Defect formation energy and maximum shift of a host atom of point defects in crystals that contain selenium

The table below lists the defect formation energy and maximum shift of a host atom of 9 point defects in crystals that contain selenium, calculated with LDA in VASP.

\begin{tabular}{lrrrr}
\hline
crystal & crystal structure & defect & defect formation energy (eV) & max. shift of a host atom (Å) \\
\hline
HfSeS & – & Se vacancy, sheet, cell of 35 atoms & 2.9 & 0.355 \\
Ge2SeS & R3m & S vacancy, cell of 27 atoms & 2.6 & 0.143 \\
Pb5SeS4 & R-3m & S vacancy (site 2 of 2), cell of 29 atoms & 2.3 & 0.088 \\
Pb4Te3Se & R-3m & Se vacancy, cell of 31 atoms & 2.3 & 0.097 \\
HfSiSe & P4/nmm & Si-on-Se antisite, −1\% biaxial strain in the (001) plane, cell of 24 atoms & 2.3 & 0.040 \\
TiSnSeS3 & P3m1 & S-on-Sn antisite, cell of 24 atoms & 2.3 & 0.115 \\
As2Se3 & – & As vacancy (3-fold site), sheet, cell of 29 atoms & 1.8 & 0.393 \\
Sb2TeSe2 & – & Se-on-Te antisite, sheet, cell of 35 atoms & -0.2 & 0.039 \\
Se & P3\_121 & Li interstitial, cell of 28 atoms & -0.6 & 0.204 \\
\hline
\end{tabular}

No clear relation between the maximum shift of a host atom and the defect formation energy was found in this table.

The defects were treated as neutral. Energies were referenced to exchange of atoms with the pure elements.